### Calculated Debye temperature, longitudinal speed of sound and lattice parameter a of crystals of space group Pm-3m that contain oxygen

The table lists the Debye temperature, longitudinal speed of sound and lattice parameter a of 7 crystals of space group Pm-3m that contain oxygen. All values were calculated with PET-OMat-S in UPET.

| crystal | elastic Debye temperature (K) | longitudinal speed of sound (km/s) | a (Å) |
|---|---|---|---|
| Ba3SrO4 | 315 | 4.664 | 5.530 |
| SbO | 303 | 4.817 | 4.668 |
| Fe3NiO4 | 402 | 5.869 | 4.358 |
| SrCo3O4 | 489 | 6.213 | 4.594 |
| NbO | 598 | 7.634 | 4.262 |
| Mg3ZnO4 | 753 | 8.187 | 4.278 |
| TiO | 759 | 8.967 | 4.072 |

The longitudinal speed of sound and the Debye temperature tend to rise together. A higher longitudinal speed of sound mostly goes with a higher Debye temperature. One exception is SbO. It has a higher longitudinal speed of sound than Ba3SrO4 (4.817 km/s against 4.664 km/s), but a lower Debye temperature (303 K against 315 K). The largest value of the longitudinal speed of sound is 8.967 km/s, for TiO. The smallest is 4.664 km/s, for Ba3SrO4.